Here are 9 bismuth-doped crystals that contain oxygen. For each one we give the change in volume per atom, distance to the site's neighbours and maximum gap near the Fermi level, calculated with r2SCAN+D3(BJ) in the unnamed code.

| crystal | crystal structure | defect | change in volume (%) | mean distance to neighbours (Å) | max. gap near the Fermi level (eV) |
|---|---|---|---|---|---|
| GeO2 | P3_121 | Bi-doped, cell of 27 atoms | 5.16 | 2.10 | 2.22 |
| Cd2SiGeO6 | R3 | Bi-doped, cell of 40 atoms | 4.94 | 2.19 | 1.04 |
| Mg3Zn2O5 | R-3m | Bi-doped, cell of 70 atoms | 3.16 | 2.31 | 2.74 |
| Si3SnO8 | Immm | Bi-doped, cell of 48 atoms | 2.00 | 2.10 | 1.99 |
| Zr3TiO8 | P-43m | Bi-doped, cell of 48 atoms | 1.95 | 2.09 | 1.73 |
| Sr2HfTiO6 | I4/m | Bi-doped, cell of 40 atoms | 1.65 | 2.16 | 1.35 |
| LiNbO3 | R3c | Bi-doped, cell of 40 atoms | 1.13 | 2.09 | 2.54 |
| Te6Br2O11 | Cmcm | Bi-doped, cell of 38 atoms | 0.93 | 2.19 | 3.32 |
| Ca2Nb2O7 | Fd-3m | Bi-doped, cell of 44 atoms | 0.60 | 2.27 | 2.00 |

In this table, the maximum gap near the Fermi level and the distance to the site's neighbours show no clear relation.